**Computed maximum shift of a host atom and outward shift of the neighbours for point defects in crystals that contain tin**

Listed below are maximum shift of a host atom and outward shift of the neighbours of 11 point defects in crystals that contain tin. Every value was calculated with GFN1-xTB using tblite 0.8.0.

```json
[
  {"crystal": "Si3Ge3Sn2", "crystal structure": "Pm", "defect": "Ge vacancy (next to 2 Ge and 2 Si), cell of 31 atoms", "max. shift of a host atom (Å)": 2.77, "mean outward shift of neighbours (Å)": -0.71},
  {"crystal": "Si4GeSnC4", "crystal structure": "P3m1", "defect": "C vacancy (site 3 of 4), cell of 29 atoms", "max. shift of a host atom (Å)": 1.08, "mean outward shift of neighbours (Å)": -0.23},
  {"crystal": "Ge3Sn", "crystal structure": "Cm", "defect": "Sn-on-Ge antisite (site 2 of 9), cell of 24 atoms", "max. shift of a host atom (Å)": 0.46, "mean outward shift of neighbours (Å)": 0.14},
  {"crystal": "Si7Sn", "crystal structure": "Pmm2", "defect": "Si vacancy (site 3 of 5), cell of 31 atoms", "max. shift of a host atom (Å)": 0.46, "mean outward shift of neighbours (Å)": -0.40},
  {"crystal": "SiSn", "crystal structure": "wurtzite", "defect": "Si-on-Sn antisite, cell of 36 atoms", "max. shift of a host atom (Å)": 0.26, "mean outward shift of neighbours (Å)": -0.22},
  {"crystal": "SiGeSn", "crystal structure": "P3m1", "defect": "Si-on-Sn antisite (next to 1 Ge and 3 Si), cell of 24 atoms", "max. shift of a host atom (Å)": 0.20, "mean outward shift of neighbours (Å)": -0.19},
  {"crystal": "Ge2Sn", "crystal structure": "P3m1", "defect": "Ge-on-Sn antisite (site 2 of 2), cell of 24 atoms", "max. shift of a host atom (Å)": 0.18, "mean outward shift of neighbours (Å)": -0.14},
  {"crystal": "Ge9Sn", "crystal structure": "R3m", "defect": "Sn-on-Ge antisite (site 3 of 9), cell of 30 atoms", "max. shift of a host atom (Å)": 0.15, "mean outward shift of neighbours (Å)": 0.15},
  {"crystal": "SiGe2Sn", "crystal structure": "P-4m2", "defect": "Ge-on-Sn antisite, cell of 32 atoms", "max. shift of a host atom (Å)": 0.15, "mean outward shift of neighbours (Å)": -0.15},
  {"crystal": "Si2Ge5Sn", "crystal structure": "P3m1", "defect": "Ge-on-Si antisite (site 1 of 2), cell of 32 atoms", "max. shift of a host atom (Å)": 0.05, "mean outward shift of neighbours (Å)": 0.04},
  {"crystal": "SiGe5Sn2", "crystal structure": "P3m1", "defect": "Ge-on-Si antisite, cell of 32 atoms", "max. shift of a host atom (Å)": 0.03, "mean outward shift of neighbours (Å)": 0.03}
]
```

The outward shift of the neighbours is largest for the Sn-on-Ge antisite in Ge9Sn (0.15 Å) and smallest for the Ge vacancy in Si3Ge3Sn2 (-0.71 Å). The maximum shift of a host atom and the outward shift of the neighbours tend to move in opposite directions: a crystal whose maximum shift of a host atom is larger usually has a smaller outward shift of the neighbours.

Compare the Sn-on-Ge antisite in Ge3Sn with the Ge-on-Sn antisite in SiGe2Sn: the Sn-on-Ge antisite in Ge3Sn has the larger maximum shift of a host atom, 0.46 Å against 0.15 Å, and still its outward shift of the neighbours (0.14 Å) is larger than that of the Ge-on-Sn antisite in SiGe2Sn (-0.15 Å). In the Sn-on-Ge antisite in Ge9Sn versus the Ge-on-Si antisite in SiGe5Sn2 the tendency breaks down too. Although the Sn-on-Ge antisite in Ge9Sn has the larger maximum shift of a host atom, at 0.15 Å against 0.03 Å, the outward shift of the neighbours of the Sn-on-Ge antisite in Ge9Sn (0.15 Å) is larger than that of the Ge-on-Si antisite in SiGe5Sn2 (0.03 Å). The 8 crystals that contain silicon have a mean outward shift of the neighbours of -0.23 Å, the others one of 0.05 Å.